Calculations with rVV10 in the unnamed plane-wave code gave maximum zone-centre phonon frequency without LO shift and minimum optical phonon frequency for 12 crystals of space group Pm, as tabulated below. The mean atomic mass needs no calculation. It is fixed by the formula.

\begin{tabular}{lrrr}
\hline
crystal & max. phonon at Γ, no LO shift (cm⁻¹) & mean atomic mass (u) & min. optical phonon at Γ (cm⁻¹) \\
\hline
Ge7SnSe7S & 279.6 & 75.7 & 17.55 \\
Ge3SnTeSe3 & 198.0 & 87.6 & 18.93 \\
Sn4Te2SeS & 238.9 & 105.1 & 21.85 \\
SnPb3Te2Se2 & 124.7 & 144.2 & 23.38 \\
Sn4TeSeS2 & 243.0 & 93.2 & 29.59 \\
HgSnS2 & 190.1 & 95.9 & 35.14 \\
HfTiSe6 & 296.9 & 87.5 & 37.66 \\
ZrTiS6 & 533.7 & 41.4 & 41.67 \\
ZnSnS2 & 298.3 & 62.1 & 47.09 \\
Na2C2SN2O & 2170.4 & 18.3 & 48.71 \\
As3PSe6 & 309.9 & 73.0 & 52.57 \\
HfTiS6 & 534.5 & 52.3 & 54.42 \\
\hline
\end{tabular}

The table shows a tendency for maximum zone-centre phonon frequency without LO shift to be lower where mean atomic mass is higher. The tendency does not hold for Sn4Te2SeS and Ge3SnTeSe3. With mean atomic mass values of 105.1 u and 87.6 u, the maximum zone-centre phonon frequency without LO shift of Sn4Te2SeS is higher: 238.9 cm⁻¹ against 198.0 cm⁻¹. Maximum zone-centre phonon frequency without LO shift is highest for Na2C2SN2O (2170.4 cm⁻¹) and lowest for SnPb3Te2Se2 (124.7 cm⁻¹).